We calculated the defect formation energy, maximum shift of a host atom and outward shift of the neighbours of 8 point defects in crystals that contain silicon with PET-OMat-S. The calculations were run in UPET, and the results are collected in the table below.

| crystal | crystal structure | defect | defect formation energy (eV) | max. shift of a host atom (Å) | mean outward shift of neighbours (Å) |
|---|---|---|---|---|---|
| TiSi5C6 | P3m1 | Si-on-C antisite (site 3 of 6), cell of 48 atoms | 1.0 | 2.034 | 0.255 |
| MoSi2C3 | P3m1 | C-on-Mo antisite (site 1 of 2), cell of 48 atoms | 2.0 | 0.668 | −0.426 |
| BaSi2 | P4_332 | Si vacancy, cell of 23 atoms | 0.4 | 0.535 | 0.104 |
| Si15Ge | Amm2 | Si vacancy (site 7 of 8), cell of 31 atoms | 3.5 | 0.250 | −0.161 |
| Co2SiGe | P2_1 | Si-on-Co antisite (next to 6 Co, 3 Ge and 4 Si), cell of 32 atoms | 3.0 | 0.204 | 0.018 |
| NiSi2 | I4/mcm | Ni-on-Si antisite, +0.8% biaxial strain in the (001) plane, cell of 24 atoms | 0.2 | 0.164 | 0.096 |
| GdPdRuSi2 | I-4m2 | Pd-on-Si antisite, cell of 25 atoms | 1.2 | 0.153 | 0.088 |
| Hf2Si | I4/mcm | Si vacancy, cell of 23 atoms | 3.3 | 0.027 | −0.009 |

The outward shift of the neighbours ranges from −0.426 Å for the C-on-Mo antisite in MoSi2C3 to 0.255 Å for the Si-on-C antisite in TiSi5C6. Broadly, the defect formation energy moves against the outward shift of the neighbours: a larger outward shift of the neighbours mostly goes with a lower defect formation energy. One exception is the Si-on-C antisite in TiSi5C6. Its outward shift of the neighbours is larger than that of the Ni-on-Si antisite in NiSi2 (0.255 Å against 0.096 Å), yet its defect formation energy is higher (1.0 eV against 0.2 eV).

The defects are neutral, and their energies are for atoms exchanged with the pure elements.